Each of the 9 crystals of space group Pmm2 that contain molybdenum in the table was calculated with SCAN using VASP, and the columns give their mean nearest-neighbour distance and lattice parameter c.

```
crystal   mean nearest-neighbour distance (Å)  c (Å)
La2WMoN6                                2.010   4.51
VMoN2                                   2.105   4.84
NbW2MoC4                                2.183   5.10
Mo2AsP                                  2.466   5.70
NbNi6Mo                                 2.470   4.44
TiMoSi2                                 2.601   4.64
ZrMoSi2                                 2.634   4.96
HfMoSi2                                 2.637   4.85
PtIrWMo                                 2.710   4.82
```

For these crystals, the mean nearest-neighbour distance and the lattice parameter c appear to be unrelated. Mo2AsP and NbNi6Mo have nearly the same mean nearest-neighbour distance (2.466 Å and 2.470 Å), but clearly different values of lattice parameter c, 5.70 Å and 4.44 Å. The largest lattice parameter c in the table belongs to Mo2AsP (5.70 Å), the smallest to NbNi6Mo (4.44 Å). The series TiMoSi2 4.64 Å, ZrMoSi2 4.96 Å, HfMoSi2 4.85 Å replaces a single element by the next one down its group, yet the lattice parameter c does not move steadily up or down.